For 14 crystals that contain magnesium, maximum zone-centre phonon frequency without LO shift and lattice thermal conductivity at 300 K were calculated with r2SCAN in the unnamed code and are tabulated below. Calculations of this kind do not show whether all of these crystals can be made, and some exist only on paper.

| crystal | max. phonon at Γ, no LO shift (cm⁻¹) | lattice thermal conductivity at 300 K (W/(m K)) |
|---|---|---|
| MgHg4S5 (I-4m2) | 344 | 1 |
| MgHgTe2 (P3m1) | 241 | 2 |
| Mg2Cd3Te5 (R3m) | 271 | 5 |
| Mg2Zn2CdTe5 (I-4m2) | 296 | 6 |
| Mg2ZnCdSe4 (P3m1) | 321 | 7 |
| Mg2CdSeS2 (Cmc2_1) | 345 | 7 |
| Mg2ZnCdS4 (P3m1) | 399 | 10 |
| Mg4Te3Se (P-4m2) | 296 | 12 |
| Mg3Zn3Se2S4 (P3m1) | 404 | 12 |
| MgZn5Se2S4 (P3m1) | 374 | 13 |
| MgZnS2 (I-42d) | 356 | 14 |
| Mg3ZnSi2O8 (R-3m) | 833 | 15 |
| MgO (R-3m) | 711 | 20 |
| MgZnO2 (Pmc2_1) | 558 | 33 |

A higher lattice thermal conductivity at 300 K mostly goes with a higher maximum zone-centre phonon frequency without LO shift. An exception: Mg4Te3Se has the higher lattice thermal conductivity at 300 K (12 W/(m K) against 7 W/(m K) for Mg2CdSeS2) but a lower maximum zone-centre phonon frequency without LO shift (296 cm⁻¹ against 345 cm⁻¹). Likewise, Mg2Zn2CdTe5 has a higher lattice thermal conductivity at 300 K than MgHg4S5 (6 W/(m K) versus 1 W/(m K)) but a lower maximum zone-centre phonon frequency without LO shift (296 cm⁻¹ versus 344 cm⁻¹). For the 3 entries that contain oxygen, the mean maximum zone-centre phonon frequency without LO shift comes to 701 cm⁻¹, compared with 332 cm⁻¹ for the rest. Of all entries, Mg3ZnSi2O8 has the highest maximum zone-centre phonon frequency without LO shift, at 833 cm⁻¹, and MgHgTe2 the lowest, at 241 cm⁻¹.